This table collects the calculated ionisation energy, band gap, electron affinity and mean nearest-neighbour distance of 8 films with (100) faces that contain fluorine. GPAW 26.7.0 serves for all calculations, which use PBEsol.

| crystal | crystal structure | film | ionisation energy (eV) | band gap (eV) | electron affinity (eV) | mean nearest-neighbour distance (Å) |
|---|---|---|---|---|---|---|
| BaSrF4(100) | P4/nmm | 6.3 Å | 6.173 | 5.293 | 0.881 | 2.51 |
| SrCa2F6(100) | I4/mmm | 3.9 Å | 7.219 | 6.011 | 1.208 | 2.26 |
| BaIF(100) | P4/nmm | 6.9 Å | 4.824 | 3.251 | 1.574 | 2.89 |
| SrZnAsF(100) | – | 8 Å, As at the surface | 3.656 | 1.070 | 2.586 | 2.42 |
| BaZnAsF(100) | P4/nmm | 6.3 Å | 3.497 | 0.602 | 2.896 | 2.50 |
| ZnPbPF(100) | P4/nmm | 7.9 Å | 4.713 | 1.158 | 3.554 | 2.34 |
| AlFeF5(100) | Immm | 3.6 Å | 5.146 | 0.419 | 4.727 | 1.80 |
| PtF4(100) | Fdd2 | 13.9 Å | 8.592 | 0.943 | 7.650 | 1.90 |

A larger electron affinity mostly goes with a smaller mean nearest-neighbour distance in this set. BaZnAsF(100) and SrCa2F6(100) illustrate a departure: the electron affinity is 2.896 eV for BaZnAsF(100) and 1.208 eV for SrCa2F6(100), but the mean nearest-neighbour distance of BaZnAsF(100) (2.50 Å) is larger than that of SrCa2F6(100) (2.26 Å). With 2.89 Å, BaIF(100) reaches the largest mean nearest-neighbour distance of the set. AlFeF5(100) marks the other end with 1.80 Å.